We start from 6 films that contain manganese. For each of them the table gives the net spin moment per atom and mean nearest-neighbour distance, calculated at the PBE level with GPAW 26.7.0.

```
crystal	crystal structure	film	net moment per atom (μB)	mean nearest-neighbour distance (Å)
MnCrB8(100)	C2/m	5.4 Å	0.120	1.759
MnS2(001)	Pa-3	8.3 Å	0.755	2.252
Mn3AsP2(100)	–	8 Å, As at the surface	1.172	2.345
NbMn(010)	Cmmm	6.8 Å	0.581	2.585
MnTe(11-20)	NiAs type	6.3 Å	2.047	2.704
VMnBi2(11-20)	P-3m1	6.3 Å	1.433	2.765
```

No crystal in the table exceeds VMnBi2(11-20) in mean nearest-neighbour distance (2.765 Å), and none falls below MnCrB8(100) (1.759 Å). Compare the mean nearest-neighbour distance with the net spin moment per atom: where one is larger, the other is usually larger too. The tendency does not hold for NbMn(010) and MnS2(001). The mean nearest-neighbour distance of NbMn(010) is larger, 2.585 Å against 2.252 Å, but its net spin moment per atom, 0.581 μB, is smaller than that of MnS2(001), 0.755 μB.